For 12 crystals of space group R-3m that contain nickel, the degree of spin polarisation near the Fermi level, formation energy and maximum atomic spin moment were calculated with PBE, using Quantum ESPRESSO 7.5, and the results are collected in the following table.

| crystal | degree of spin polarisation (%) | formation energy (eV/atom) | max. spin moment of an atom (μB) |
|---|---|---|---|
| Ni3Pd2 | 77.9 | 0.069 | 0.84 |
| Fe5Ni3Pt2 | 77.5 | 0.003 | 2.95 |
| Ni2PdPt | 75.1 | 0.004 | 0.85 |
| Ni3Cu | 73.2 | 0.016 | 0.71 |
| FeCo2Ni | 70.9 | 0.033 | 2.49 |
| FeNi2Pt | 66.1 | -0.032 | 2.77 |
| Ni4N | 54.5 | 0.302 | 0.70 |
| Co2NiIr | 52.0 | 0.077 | 1.88 |
| Ni4PdPt | 41.0 | 0.314 | 0.60 |
| Zr2Co3Ni | 34.7 | -0.323 | 0.58 |
| CrNi3 | 27.5 | 0.061 | 0.44 |
| Ni2Cu5 | 21.0 | 0.010 | 0.27 |

Comparing the formation energy with the maximum atomic spin moment across the table reveals no consistent pattern.